### A table of density, mean nearest-neighbour distance and formation energy for crystals of three elements

Calculations with r2SCAN in VASP 6.6.1 provide the density, mean nearest-neighbour distance and formation energy of the 16 crystals of three elements gathered in the table below.

| crystal | structure | density (g/cm³) | mean nearest-neighbour distance (Å) | formation energy (eV/atom) |
|---|---|---|---|---|
| Al5As2P3 | C2 | 2.93 | 2.388 | −0.699 |
| Al2Cu3S6 | R3 | 3.43 | 2.228 | −0.693 |
| Li2AlAg | Heusler | 4.08 | 2.699 | −0.116 |
| Mg3Te2S | C2/m | 4.28 | 2.778 | −1.138 |
| ZnCuS2 | P3m1 | 4.35 | 2.279 | −0.585 |
| Al3InSb4 | P-43m | 4.59 | 2.702 | −0.247 |
| MgSnN2 | R3m | 5.05 | 2.047 | −0.401 |
| NaBiS2 | I4_1/amd | 5.27 | 2.817 | −0.861 |
| Ge2PbS3 | P-3m1 | 5.70 | 2.760 | −0.305 |
| Ge3Sn2C | P3m1 | 5.76 | 2.297 | 0.411 |
| LuScO3 | R3 | 7.01 | 2.099 | −3.851 |
| KWO3 | cubic perovskite | 7.39 | 2.130 | −2.340 |
| In4Cu7Au | P2/m | 9.98 | 2.647 | 0.015 |
| Hf2TiC3 | P-3m1 | 10.42 | 2.260 | −1.099 |
| Ta2NbRu3 | P4/mmm | 13.16 | 2.695 | −0.338 |
| RuWC | R3m | 14.05 | 2.117 | 0.196 |

As far as this set of crystals is concerned, the density gives no clear indication of the formation energy.